### Notes on lattice parameter c, mean nearest-neighbour distance and elastic constant C13 of crystals with the rutile structure

This table holds the lattice parameter c, mean nearest-neighbour distance and elastic constant C13 of 11 crystals with the rutile structure, calculated with MACE-MPA-0 in MACE 0.3.16.

| crystal | c (Å) | mean nearest-neighbour distance (Å) | C13 (GPa) |
|---|---|---|---|
| MgF2 | 3.10 | 2.02 | 53.4 |
| Zr2N | 3.30 | 2.27 | 104.5 |
| Ti2N | 3.02 | 2.07 | 128.5 |
| SnO2 | 3.23 | 2.09 | 130.1 |
| TiO2 | 2.97 | 1.96 | 139.0 |
| GeO2 | 2.91 | 1.90 | 146.5 |
| HfO2 | 3.22 | 2.10 | 148.2 |
| NbO2 | 2.95 | 2.02 | 190.9 |
| V2N | 2.94 | 1.96 | 191.8 |
| IrO2 | 3.20 | 1.98 | 192.9 |
| RuO2 | 3.11 | 1.98 | 203.8 |

The mean nearest-neighbour distance ranges from 1.90 Å for GeO2 to 2.27 Å for Zr2N. As a rule in this table, a larger lattice parameter c goes together with a larger mean nearest-neighbour distance. I note IrO2 against Ti2N as an exception: the lattice parameter c is 3.20 Å vs. 3.02 Å, so the lattice parameter c of IrO2 is larger, while its mean nearest-neighbour distance, 1.98 Å, is smaller than the 2.07 Å I get for Ti2N. RuO2 and NbO2 also go against the trend: RuO2 has the larger lattice parameter c (3.11 Å against 2.95 Å), yet its mean nearest-neighbour distance is smaller, 1.98 Å against 2.02 Å for NbO2.